**Table of change in volume per atom, substitution energy and distance to the site's neighbours for tantalum-doped crystals**

We calculated the change in volume per atom, substitution energy and distance to the site's neighbours of 8 tantalum-doped crystals with MACE-MPA-0 in MACE. The results are collected in the table below.

| crystal | crystal structure | defect | change in volume (%) | substitution energy (eV) | mean distance to neighbours (Å) |
|---|---|---|---|---|---|
| VIr | P4/mmm | Ta-doped, cell of 32 atoms | 1.30 | −0.17 | 2.767 |
| W4MoN5 | P-6m2 | Ta-doped, cell of 40 atoms | 0.61 | −1.55 | 2.209 |
| TiNbSiGe | Cm | Ta-doped, cell of 32 atoms | 0.23 | 0.62 | 2.894 |
| TiAu2 | I4/mmm | Ta-doped, cell of 27 atoms | 0.14 | 1.35 | 2.856 |
| Ti8C5 | R-3m | Ta-doped, cell of 26 atoms | 0.11 | 0.31 | 2.138 |
| HfO2 | P4_2/nmc | Ta-doped, +0.5% biaxial strain in the (001) plane, cell of 24 atoms | −0.19 | 2.00 | 1.943 |
| ZrHfN2 | P-6m2 | Ta-doped, cell of 36 atoms | −0.88 | 1.29 | 2.246 |
| Hf2SiGeO8 | I-4 | Ta-doped, cell of 24 atoms | −1.29 | 2.16 | 2.153 |

- The change in volume per atom is largest for Ta-doped VIr, at 1.30 %, and smallest for Ta-doped Hf2SiGeO8, at −1.29 %.
- In general, the change in volume per atom is smaller where the substitution energy is higher, although there are exceptions.
- Compare Ta-doped VIr and Ta-doped W4MoN5. Ta-doped VIr has the higher substitution energy, −0.17 eV against −1.55 eV. Its change in volume per atom, however, is larger: 1.30 % against 0.61 %.
- The mean change in volume per atom is −0.79 % for the 3 crystals that contain hafnium and 0.48 % for the crystals that do not.